The table below lists the mean nearest-neighbour distance, density and maximum zone-centre phonon frequency without LO shift of 10 crystals that contain selenium, calculated with LDA in GPAW. The column with the mean atomic mass is derived from the formula, not from the calculated results.

| crystal | structure | mean nearest-neighbour distance (Å) | density (g/cm³) | mean atomic mass (u) | max. phonon at Γ, no LO shift (cm⁻¹) |
|---|---|---|---|---|---|
| Sc2SeS2 | I-4m2 | 2.4733 | 3.403 | 46.60 | 386.9 |
| CuBSe2 | P3m1 | 2.0940 | 5.815 | 58.07 | 669.3 |
| TiSe2 | CdI2 type | 2.5123 | 5.774 | 68.60 | 317.0 |
| CsRbMgSe2 | P-4m2 | 2.9602 | 4.038 | 80.12 | 251.9 |
| Ga2TeSe | P-6m2 | 2.4788 | 5.493 | 86.50 | 302.4 |
| MgPbSe2 | P3m1 | 2.6270 | 5.318 | 97.36 | 281.3 |
| Cd4Te3Se | P-43m | 2.6779 | 6.082 | 113.93 | 174.6 |
| Pb2SeS | P4/mmm | 2.9692 | 8.331 | 131.36 | 98.5 |
| PtPbTeSe | R3m | 2.7328 | 10.456 | 152.21 | 182.1 |
| TlBiTeSe | R3m | 3.0239 | 8.613 | 154.98 | 126.2 |

In terms of maximum zone-centre phonon frequency without LO shift, CuBSe2 comes out on top with 669.3 cm⁻¹, and Pb2SeS at the bottom with 98.5 cm⁻¹. A higher maximum zone-centre phonon frequency without LO shift mostly goes together with a smaller mean nearest-neighbour distance in this table. An exception is found for CsRbMgSe2 and Cd4Te3Se: CsRbMgSe2 has the higher maximum zone-centre phonon frequency without LO shift of the two (251.9 cm⁻¹ against 174.6 cm⁻¹), yet its mean nearest-neighbour distance is larger (2.9602 Å against 2.6779 Å).